The following table collects the volume per atom and basal-plane phonon-limited resistivity at 300 K for 7 crystals that contain nitrogen. Every entry comes from a calculation with r2SCAN in the unnamed plane-wave code.

| crystal | volume per atom (Å³) | basal-plane phonon-limited resistivity at 300 K (μΩ cm) |
|---|---|---|
| Hf3C2N (P-3m1) | 12.222 | 8.8 |
| Zr5C2N3 (P-6m2) | 12.817 | 84.0 |
| HfTi2N3 (P-3m1) | 10.239 | 24.1 |
| VWN (R3m) | 11.254 | 43.2 |
| HfTiN2 (P-6m2) | 10.591 | 36.1 |
| Zr3C2N (P-3m1) | 12.759 | 10.6 |
| Ti3C2N (P-3m1) | 9.912 | 11.0 |

If we sort the crystals by volume per atom, the basal-plane phonon-limited resistivity at 300 K values come out in no recognisable order. A useful pair to look at is Zr5C2N3 and Zr3C2N. With a volume per atom of 12.817 Å³ and 12.759 Å³ they are close, yet the basal-plane phonon-limited resistivity at 300 K is 84.0 μΩ cm for Zr5C2N3 and 10.6 μΩ cm for Zr3C2N. Now follow one element down its group in the periodic table: Ti3C2N 11.0 μΩ cm, Zr3C2N 10.6 μΩ cm, Hf3C2N 8.8 μΩ cm. The basal-plane phonon-limited resistivity at 300 K falls at each step. The basal-plane phonon-limited resistivity at 300 K ranges from 8.8 μΩ cm for Hf3C2N up to 84.0 μΩ cm for Zr5C2N3.